**Computed gap between filled and empty levels and distance to the site's neighbours for sulfur-doped crystals that contain oxygen**

The table that follows reports the gap between filled and empty levels and distance to the site's neighbours of 7 sulfur-doped crystals that contain oxygen, each calculated with r2SCAN in the unnamed code.

| crystal | crystal structure | defect | gap between filled and empty levels (eV) | mean distance to neighbours (Å) |
|---|---|---|---|---|
| SiO2 | P6_322 | S-doped, cell of 36 atoms | 5.0 | 2.0992 |
| YGaO3 | P6_3cm | S-doped, cell of 30 atoms | 3.2 | 2.1960 |
| KNbO3 | P4mm | S-doped, cell of 40 atoms | 1.3 | 2.3353 |
| TaBiO4 | P-1 | S-doped, cell of 24 atoms | 2.7 | 2.4475 |
| Ca3SiO | Imma | S-doped, cell of 30 atoms | 0.5 | 2.5962 |
| Y3BiO3 | C2/m | S-doped, cell of 28 atoms | 0.5 | 2.6902 |
| ThSeO | P4/nmm | S-doped, cell of 24 atoms | 1.3 | 3.2407 |

Crystals with a larger distance to the site's neighbours tend to have a smaller gap between filled and empty levels. An exception is S-doped ThSeO: its distance to the site's neighbours is larger than that of S-doped Ca3SiO (3.2407 Å against 2.5962 Å), yet its gap between filled and empty levels is larger (1.3 eV against 0.5 eV). Of all the entries, S-doped ThSeO reaches the largest distance to the site's neighbours, 3.2407 Å, whereas S-doped SiO2 shows the smallest, 2.0992 Å.